The table listed the maximum gap near the Fermi level and maximum atomic spin moment of 8 point defects in crystals that contain chlorine, calculated with HSE06 in Quantum ESPRESSO. The crystal structures had been relaxed beforehand with r2SCAN.

\begin{tabular}{lrrrr}
\hline
crystal & crystal structure & defect & max. gap near the Fermi level (eV) & max. spin moment of an atom (μB) \\
\hline
KFeCl4 & P2\_1/c & S-doped, cell of 24 atoms & 2.1 & 3.88 \\
Cs3P2Cl9 & P-3m1 & P vacancy, cell of 27 atoms & 2.4 & 0.32 \\
Rb2ZnNiCl6 & P-3m1 & Ba-doped, cell of 30 atoms & 2.8 & 1.41 \\
CdCl2 & – & Cl vacancy, sheet, cell of 35 atoms & 3.0 & 0.06 \\
ZrBN2Cl & I-4m2 & O-doped, cell of 25 atoms & 3.2 & 0.16 \\
CsMgCl3 & P6\_3/mmc & Cu interstitial, cell of 31 atoms & 3.5 & 0.20 \\
KCl & rock salt & Cl vacancy, cell of 31 atoms & 4.8 & 0.02 \\
BaCl2 & fluorite & 12.5\% K & 6.5 & 0.09 \\
\hline
\end{tabular}

The table showed a tendency for crystals of larger maximum gap near the Fermi level to have a smaller maximum atomic spin moment. An exception was the Cu interstitial in CsMgCl3: its maximum gap near the Fermi level of 3.5 eV was larger than the 3.0 eV of the Cl vacancy in CdCl2, yet its maximum atomic spin moment, 0.20 μB, was larger than that of the Cl vacancy in CdCl2, 0.06 μB. The maximum gap near the Fermi level ranged from 2.1 eV for S-doped KFeCl4 to 6.5 eV for BaCl2 with 12.5% K.